Calculated minimum optical phonon frequency and elastic constant C12 of crystals of space group P4/nmm

Calculations with MACE-MPA-0 in MACE give the minimum optical phonon frequency and elastic constant C12 listed below for 8 crystals of space group P4/nmm.

| crystal | min. optical phonon at Γ (cm⁻¹) | C12 (GPa) |
|---|---|---|
| VMnP | 116.9 | 160.5 |
| FeAgAs | 68.1 | 77.5 |
| FeRu | 92.6 | 81.1 |
| CdCoAs | 68.3 | 69.7 |
| LaMgBiSb | 50.2 | 42.1 |
| YScSb | 73.9 | 60.9 |
| LaFePS | 86.4 | 45.3 |
| LaCuPS | 66.0 | 28.2 |

The minimum optical phonon frequency broadly follows the elastic constant C12: where the elastic constant C12 is higher, the minimum optical phonon frequency is mostly higher too. The tendency does not hold for every pair. For FeAgAs, the elastic constant C12 is higher than for LaFePS (77.5 GPa and 45.3 GPa), but the minimum optical phonon frequency is lower (68.1 cm⁻¹ and 86.4 cm⁻¹). Averaged over the 3 crystals that contain phosphorus, the minimum optical phonon frequency is 89.8 cm⁻¹. For the remaining crystals the mean is 70.6 cm⁻¹. Among these crystals, the minimum optical phonon frequency of VMnP is the highest, at 116.9 cm⁻¹. That of LaMgBiSb is the lowest, at 50.2 cm⁻¹.

These calculations say nothing about whether each crystal can be made. Some of them exist only on paper.